**Crystals of three elements compared by mean nearest-neighbour distance, bulk modulus and longitudinal speed of sound**

These 6 crystals of three elements are listed with their mean nearest-neighbour distance, bulk modulus and longitudinal speed of sound, which we calculated with PET-OMAD-S in UPET.

```
crystal,mean nearest-neighbour distance (Å),bulk modulus (GPa),longitudinal speed of sound (km/s)
Sc5GaN6 (C2/m),2.1963,194.27,8.9
B8P7N (P3m1),1.8306,177.41,11.2
Ti2TaBi (P4/mmm),2.8580,113.20,3.9
Ge3SeS2 (P-3m1),2.6997,69.07,4.8
Ca2MgSe3 (P-3m1),2.8387,53.41,4.9
WSnSe4 (Imma),2.5567,32.15,2.9
```

Crystals with a higher bulk modulus tend to have a higher longitudinal speed of sound as well, though not in every case. Ti2TaBi breaks this: its bulk modulus is higher than that of Ca2MgSe3, 113.20 GPa against 53.41 GPa, yet its longitudinal speed of sound is lower, 3.9 km/s against 4.9 km/s. Averaged over the 3 crystals that contain selenium, the longitudinal speed of sound is 4.2 km/s, against 8.0 km/s for the rest. Looking at longitudinal speed of sound, the range runs from 2.9 km/s for WSnSe4 up to 11.2 km/s for B8P7N.